# Band gaps across crystals of space group Cm

I ran r2SCAN calculations in VASP for 20 crystals of space group Cm. The table gives their band gaps. The structures were not relaxed with the method used here. That step was done with PBEsol. The mean atomic mass is not a result of the calculations. It follows from the formula.

| crystal | band gap (eV) | mean atomic mass (u) |
|---|---|---|
| SiGe2C | 0.0 | 46.3 |
| Si7GeSnC3 | 0.0 | 35.3 |
| CrMoN2 | 0.0 | 44.0 |
| Co4Ni2PtIrSi8 | 0.0 | 60.3 |
| Mg2GeTe2O2 | 0.0 | 58.3 |
| Al4Rh3 | 0.0 | 59.5 |
| Nb3AsP2 | 0.0 | 69.3 |
| Si9C | 0.0 | 26.5 |
| Si2Sn | 0.5 | 58.3 |
| CdHgSn2Te4 | 0.5 | 132.6 |
| Si2Ge | 0.7 | 42.9 |
| Hg3PbTe4 | 0.9 | 164.9 |
| AlGaIn2AsP3 | 1.5 | 61.8 |
| MnCdSeS | 1.6 | 69.6 |
| Al5GaP6 | 1.9 | 32.5 |
| Mg2ZnCdTe4 | 2.0 | 92.1 |
| ScBiO3 | 2.4 | 60.4 |
| LuY3Si6N8O6 | 3.3 | 34.1 |
| Sc2GaInO6 | 3.4 | 37.0 |
| KLiMoO4 | 4.4 | 29.4 |

Sorting by band gap doesn't bring the mean atomic mass into any clear order.